## Crystals of space group Pmmn, calculated electronic permittivity, formation energy and static permittivity

For 9 crystals of space group Pmmn, we calculated the electronic permittivity, formation energy and static permittivity with PBEsol, using VASP. The results are collected in the table below.

```
crystal  electronic relative permittivity  formation energy (eV/atom)  static relative permittivity
NaAgCl2                              3.68                      -1.123                             9
Na4SeS                               3.77                      -1.050                             7
NaTa3O8                              3.90                      -2.793                            13
LiAgCl2                              4.08                      -1.128                            18
MgZnO2                               4.10                      -2.107                            16
MgCdO2                               4.83                      -1.891                            20
Nb2O5                                5.33                      -2.758                            26
ZrHfO4                               5.36                      -3.592                            60
ScInN2                               9.28                      -0.939                            42
```

- As a rule, the electronic permittivity tends to be higher where the static permittivity is higher.
- Compare NaAgCl2 and Na4SeS: NaAgCl2 has a higher static permittivity, 9 against 7, and still its electronic permittivity of 3.68 is lower than the 3.77 of Na4SeS.
- If we take only the 3 crystals that contain sodium, the mean electronic permittivity is 3.78, compared with 5.50 for the remaining ones.
- At the top of the range in electronic permittivity sits ScInN2 with 9.28, and at the bottom NaAgCl2 with 3.68.